Below are calculated values of gap between filled and empty levels and maximum shift of a host atom for 7 point defects in crystals that contain selenium. All calculations used PBE+D3(BJ) in the unnamed plane-wave code.

```
crystal       crystal structure                                                                                              defect  gap between filled and empty levels (eV)  max. shift of a host atom (Å)
ZrHfSn4Se4S8                 Cm                                                                   Sn interstitial, cell of 37 atoms                                      0.00                           0.32
WMoSe2S2                   P3m1                                                           S vacancy (site 1 of 4), cell of 35 atoms                                      0.05                           0.09
Se                       P3_221                                                                    N interstitial, cell of 28 atoms                                      0.00                           0.45
Ga2In2TeSe3                  Cm  In-on-Ga antisite (next to 1 Ga and 3 Se), +1% biaxial strain in the (100) plane, cell of 32 atoms                                      0.22                           0.17
Bi2TeSe2                   R-3m                                                                   Li interstitial, cell of 36 atoms                                      0.00                           0.33
WMo3SeS7                   P3m1                                                                   S-on-W antisite, cell of 48 atoms                                      0.19                           0.06
TiSn2Se6                  P-3m1                                                                   Li interstitial, cell of 37 atoms                                      0.00                           0.17
```

The maximum shift of a host atom is largest for the N interstitial in Se, at 0.45 Å, and smallest for the S-on-W antisite in WMo3SeS7, at 0.06 Å. Most crystals with a larger maximum shift of a host atom show a smaller gap between filled and empty levels.

The tendency does not hold for the In-on-Ga antisite in Ga2In2TeSe3 and the S vacancy in WMoSe2S2. Although the In-on-Ga antisite in Ga2In2TeSe3 has the larger maximum shift of a host atom, 0.17 Å against 0.09 Å, its gap between filled and empty levels of 0.22 eV is larger than the 0.05 eV of the S vacancy in WMoSe2S2. The 3 crystals that contain sulfur have a mean maximum shift of a host atom of 0.16 Å. The others average 0.28 Å.